Table of mean nearest-neighbour distance, net spin moment per atom and density for crystals of space group Cmmm

For 8 crystals of space group Cmmm, the mean nearest-neighbour distance, net spin moment per atom and density were calculated with PBEsol in the unnamed code and are given in the table. Mean atomic masses are taken from the chemical formula and are not results of the calculations.

```
crystal  mean nearest-neighbour distance (Å)  mean atomic mass (u)  net moment per atom (μB)  density (g/cm³)
VFeNi6                                2.4623                    57                      0.59            8.898
Hf3VN4                                2.2003                    80                      0.13           12.338
MgFeF4                                1.9960                    26                      0.67            3.765
TaVO4                                 1.9844                    49                      0.33            7.535
Hf2VWO8                               1.9758                    60                      0.25            8.514
Zr2VWO8                               1.9753                    45                      0.25            6.384
VIrO4                                 1.9200                    51                      0.10            8.401
V3CrO8                                1.8868                    28                      0.41            4.819
```

The density mostly increases along with the mean atomic mass. An exception is Hf2VWO8: its mean atomic mass is higher than that of VFeNi6 (60 u against 57 u), yet its density is lower (8.514 g/cm³ against 8.898 g/cm³). For Hf2VWO8, heavier atoms are combined with a lower density than for VFeNi6. The explanation lies in the volume per atom, which is 11.7 Å³ for Hf2VWO8 and only 10.7 Å³ for VFeNi6. A density of 12.338 g/cm³ is calculated for Hf3VN4, the highest value in the table. The lowest, 3.765 g/cm³, belongs to MgFeF4.